For 8 crystals that contain selenium, the density of states near the Fermi level and Fermi velocity listed here were obtained from calculations with r2SCAN+D3(BJ), carried out in VASP 6.6.1. The crystal structures had previously been relaxed with PBE+D3(BJ), and these calculations were made on the relaxed structures. It should be understood that the mean atomic mass follows from the formula and is not a calculated result.

| crystal | structure | DOS within 0.2 eV of the Fermi level (states/eV per atom) | mean Fermi velocity (×10⁵ m/s) | mean atomic mass (u) |
|---|---|---|---|---|
| InAgSeO | Pmm2 | 0.19 | 4.0 | 79 |
| GaAgSeS | Amm2 | 0.20 | 9.0 | 72 |
| InHgSeS | P-6m2 | 0.25 | 7.9 | 107 |
| GaSe | rock salt | 0.39 | 10.1 | 74 |
| InSe | rock salt | 0.48 | 8.6 | 97 |
| BiSe | NiAs type | 0.50 | 8.3 | 144 |
| BiSe | zinc blende | 0.71 | 6.5 | 144 |
| BiSe | rock salt | 0.73 | 10.2 | 144 |

Crystals with a higher density of states near the Fermi level tend, on the whole, to have a higher mean atomic mass as well. The tendency does not hold for GaAgSeS and InAgSeO. With a density of states near the Fermi level of 0.20 states/eV per atom, GaAgSeS lies above InAgSeO at 0.19 states/eV per atom, yet the mean atomic mass of GaAgSeS is lower, with 72 u against 79 u.